I ran PBE calculations in CP2K 2026.2 for 13 crystals of three elements, and the table collects the resulting minimum direct gap and mean nearest-neighbour distance.

```
crystal   structure  minimum direct gap (eV)  mean nearest-neighbour distance (Å)
LuBO3          R-3c                     5.44                               1.5646
ScAl3O6          R3                     5.15                               1.8990
Lu2SO2        P-3m1                     3.25                               2.3447
NaLaO2     I4_1/amd                     3.07                               2.4483
YAuO2      P6_3/mmc                     2.77                               2.1070
MgGe2O5        Cmcm                     2.06                               1.8953
Rb2Zr2O5     P4/mmm                     1.91                               2.2635
NbInO4         Cmmm                     1.88                               2.0226
B2SbAs          R3m                     1.28                               2.1403
ZnCd3S4       P-4m2                     1.13                               2.5031
Pb4Se3S      P4/mmm                     0.40                               3.0570
SrZn2As2      P-3m1                     0.26                               2.6933
AlGa2Sb3      I-4m2                     0.15                               2.6973
```

Of all the crystals in the table, LuBO3 has the largest minimum direct gap, 5.44 eV. The smallest minimum direct gap, 0.15 eV, belongs to AlGa2Sb3. I see a general tendency for the minimum direct gap to be smaller when the mean nearest-neighbour distance is larger. It is a tendency, not a law.

Lu2SO2 and NbInO4 break the pattern. With 2.3447 Å, Lu2SO2 has the larger mean nearest-neighbour distance (against 2.0226 Å for NbInO4), while its minimum direct gap of 3.25 eV is larger than the 1.88 eV of NbInO4. For ScAl3O6 and MgGe2O5, the mean nearest-neighbour distances of 1.8990 Å and 1.8953 Å are practically the same, while the minimum direct gaps of 5.15 eV and 2.06 eV differ clearly. The 8 crystals that contain oxygen average 3.19 eV in minimum direct gap. The remaining ones average 0.64 eV.